Calculated mean nearest-neighbour distance and lattice parameter c of crystals of the WC type

Listed here are the mean nearest-neighbour distance and lattice parameter c of 13 crystals of the WC type, each value calculated with PBEsol in Quantum ESPRESSO.

| crystal | mean nearest-neighbour distance (Å) | c (Å) |
|---|---|---|
| ZrAl | 3.01 | 4.89 |
| InAg | 2.92 | 4.56 |
| ZrCu | 2.79 | 4.37 |
| CoAg | 2.67 | 4.48 |
| TaAs | 2.61 | 3.46 |
| HfS | 2.58 | 3.41 |
| CoIr | 2.57 | 4.13 |
| CoOs | 2.53 | 4.05 |
| FeNi | 2.47 | 4.06 |
| CoCu | 2.46 | 4.16 |
| InN | 2.35 | 2.91 |
| ZrN | 2.30 | 2.89 |
| CrN | 2.00 | 2.57 |

The mean nearest-neighbour distance of ZrAl, 3.01 Å, is the largest in the table, and that of CrN, 2.00 Å, is the smallest. In most pairs of crystals, the one with the larger mean nearest-neighbour distance also has the larger lattice parameter c. I note TaAs and CoCu as one departure from the rule. The mean nearest-neighbour distance of TaAs (2.61 Å) is larger than that of CoCu (2.46 Å), and still its lattice parameter c, 3.46 Å, is smaller than 4.16 Å.